This table contains 18 films that contain platinum. Their mean nearest-neighbour distance and surface energy were computed with EAM in LAMMPS.

```
crystal          crystal structure    film  mean nearest-neighbour distance (Å)  surface energy (J/m²)
Fe2Co2NiPt(110)             P4/mmm   4.1 Å                                2.439                   2.09
Ni6Pt(11-20)                  R-3m   3.8 Å                                2.472                   2.23
Ni2Pt(10-11)                 P-3m1  10.7 Å                                2.475                   2.36
FeNi2Pt(110)                  Pmmm   8.3 Å                                2.475                   2.19
FeCoNiPt(110)                 Pmm2   6.3 Å                                2.485                   2.22
NiCu2Pt(110)                  Pmm2   8.5 Å                                2.503                   2.11
NiPt2(0001)              CdI2 type   6.5 Å                                2.508                   2.44
Co3Ni2Pt(001)             I4_1/amd  15.8 Å                                2.508                   2.04
CoCuPt(11-20)                 P3m1   6.6 Å                                2.513                   2.42
NiPt(110)                   P4/mmm   7.6 Å                                2.562                   2.48
Co2NiPt3(100)                 C2/m  13.1 Å                                2.573                   2.32
AlCoAgPt(110)                F-43m   8.6 Å                                2.576                   1.00
Pt2Mo(001)                    Immm   4.1 Å                                2.601                   2.44
FePt2Mo(110)                P4/mmm   3.8 Å                                2.628                   2.46
AgAuPt2(010)                  C2/m   4.2 Å                                2.633                   1.87
Pt3W(100)                   I4/mmm   7.8 Å                                2.730                   2.17
AuPt3(001)                    C2/c   6.9 Å                                2.752                   1.07
Au3Pt(111)              Cu3Au type   7.0 Å                                2.802                   0.62
```

The largest mean nearest-neighbour distance in the table is found for Au3Pt(111) (2.802 Å), the smallest for Fe2Co2NiPt(110) (2.439 Å). No clear relation between the surface energy and the mean nearest-neighbour distance is apparent in this table.